**Calculated volume per atom and density for crystals with the cubic perovskite structure that contain oxygen**

Let's look at 17 crystals with the cubic perovskite structure that contain oxygen. We use SevenNet with SevenNet-0 to calculate their volume per atom and density, and the table sums them up. One column is not a calculated result: the mean atomic mass, which we read off the formula.

| crystal | volume per atom (Å³) | mean atomic mass (u) | density (g/cm³) |
|---|---|---|---|
| CaSiO3 | 9.4 | 23 | 4.117 |
| CaNbO3 | 13.3 | 36 | 4.531 |
| SrTiO3 | 12.3 | 37 | 4.966 |
| SrZrO3 | 14.8 | 45 | 5.093 |
| CdTiO3 | 11.7 | 42 | 5.902 |
| YCuO3 | 10.8 | 40 | 6.146 |
| CsNbO3 | 14.5 | 55 | 6.284 |
| LaAlO3 | 11.1 | 43 | 6.415 |
| BaNbO3 | 14.3 | 56 | 6.441 |
| BaGeO3 | 12.6 | 52 | 6.774 |
| LaCuO3 | 11.6 | 50 | 7.162 |
| SrPbO3 | 15.8 | 69 | 7.212 |
| HfGeO3 | 13.7 | 60 | 7.269 |
| NdGaO3 | 11.7 | 52 | 7.447 |
| NdRuO3 | 12.5 | 59 | 7.807 |
| SrTaO3 | 13.5 | 63 | 7.808 |
| BaPbO3 | 16.6 | 79 | 7.871 |

The table shows a clear tendency. Crystals whose mean atomic mass is higher mostly have a volume per atom that is larger too. Take LaCuO3 and CaNbO3. The mean atomic mass of LaCuO3 is higher, 50 u against 36 u, but its volume per atom, 11.6 Å³, is smaller than that of CaNbO3, 13.3 Å³. Averaging the volume per atom over the 3 crystals that contain barium gives 14.5 Å³. Over the remaining crystals it gives 12.6 Å³.